Table of formation energy, maximum atomic spin moment and Debye temperature for crystals that contain manganese

This table collects calculated formation energy, maximum atomic spin moment and Debye temperature for 10 crystals that contain manganese, obtained with r2SCAN in the unnamed code.

```json
[
  {"crystal": "Mn4Co3Ni", "structure": "P4/mmm", "formation energy (eV/atom)": -0.202, "max. spin moment of an atom (μB)": 3.47, "elastic Debye temperature (K)": 536.5},
  {"crystal": "Mn3Cd2Re3Ge4", "structure": "Cmmm", "formation energy (eV/atom)": 0.158, "max. spin moment of an atom (μB)": 3.61, "elastic Debye temperature (K)": 329.7},
  {"crystal": "Mn2N", "structure": "P-31m", "formation energy (eV/atom)": -0.354, "max. spin moment of an atom (μB)": 2.51, "elastic Debye temperature (K)": 639.6},
  {"crystal": "TiMnCo4Sn2", "structure": "P4/nmm", "formation energy (eV/atom)": -0.273, "max. spin moment of an atom (μB)": 3.57, "elastic Debye temperature (K)": 448.9},
  {"crystal": "SrMnSeO6", "structure": "P312", "formation energy (eV/atom)": -1.829, "max. spin moment of an atom (μB)": 2.59, "elastic Debye temperature (K)": 507.9},
  {"crystal": "La2MnZnO6", "structure": "R-3", "formation energy (eV/atom)": -2.902, "max. spin moment of an atom (μB)": 2.63, "elastic Debye temperature (K)": 453.1},
  {"crystal": "BaSrMn2F12", "structure": "R-3m", "formation energy (eV/atom)": -3.358, "max. spin moment of an atom (μB)": 2.56, "elastic Debye temperature (K)": 353.5},
  {"crystal": "MnB", "structure": "I4_1/amd", "formation energy (eV/atom)": -0.471, "max. spin moment of an atom (μB)": 2.33, "elastic Debye temperature (K)": 894.0},
  {"crystal": "MnCd2Re5Ge4", "structure": "Cmmm", "formation energy (eV/atom)": 0.309, "max. spin moment of an atom (μB)": 3.70, "elastic Debye temperature (K)": 340.1},
  {"crystal": "SrMnSO6", "structure": "P312", "formation energy (eV/atom)": -1.940, "max. spin moment of an atom (μB)": 2.59, "elastic Debye temperature (K)": 573.4}
]
```

The formation energy ranges from -3.358 eV/atom for BaSrMn2F12 to 0.309 eV/atom for MnCd2Re5Ge4. Where the maximum atomic spin moment is larger, the formation energy is usually higher too. The tendency does not hold for La2MnZnO6 and Mn2N. With 2.63 μB against 2.51 μB, La2MnZnO6 leads in maximum atomic spin moment, while its formation energy of -2.902 eV/atom is lower than the -0.354 eV/atom of Mn2N. The 3 crystals that contain strontium have a mean formation energy of -2.376 eV/atom, the others a mean of -0.534 eV/atom. The formation energy of Mn2N is -0.354 eV/atom and that of BaSrMn2F12 is -3.358 eV/atom, although their maximum atomic spin moment is nearly the same: 2.51 μB against 2.56 μB.